### Lattice parameter b and volume per atom of crystals of space group C2/m that contain tellurium

This page collects lattice parameter b and volume per atom for 16 crystals of space group C2/m that contain tellurium. All values come from MACE-MPA-0+D3(BJ) calculations in MACE.

```
crystal,b (Å),volume per atom (Å³)
K2LaAlTe4,4.31,33.445
WMoTeSe3,3.31,21.599
BiSbTe2S,4.19,30.142
GaTe,4.09,29.264
BiSbTeSe2,4.17,29.123
K2LaYTe4,4.55,36.100
Bi2Sb2Te3Se3,4.21,30.139
Bi4AsTe4Cl,4.30,31.663
Sb2Te3,4.31,30.730
Bi4Sb2Te9,4.34,33.170
Bi2Sb2Te3S3,4.11,29.512
Sb4Te3Se3,4.16,29.304
Sb4Te3S3,4.10,28.638
Bi4Te3S3,4.19,30.974
Bi4Te4SeS,4.25,31.503
BiSbTe3,4.32,32.823
```

At the top of the range for lattice parameter b stands K2LaYTe4 with 4.55 Å. At the bottom stands WMoTeSe3 with 3.31 Å. In most cases, a larger volume per atom goes together with a larger lattice parameter b.

One departure is seen for Bi2Sb2Te3S3, whose volume per atom of 29.512 Å³ is larger than the 29.123 Å³ of BiSbTeSe2, while its lattice parameter b of 4.11 Å is smaller than the 4.17 Å of BiSbTeSe2. We see the same break for Bi4Te4SeS compared with Sb2Te3. The volume per atom of Bi4Te4SeS is larger, at 31.503 Å³ against 30.730 Å³ for Sb2Te3, while its lattice parameter b is smaller, at 4.25 Å against 4.31 Å. For the 5 crystals that contain selenium, the mean lattice parameter b is 4.02 Å. For all others it is 4.26 Å.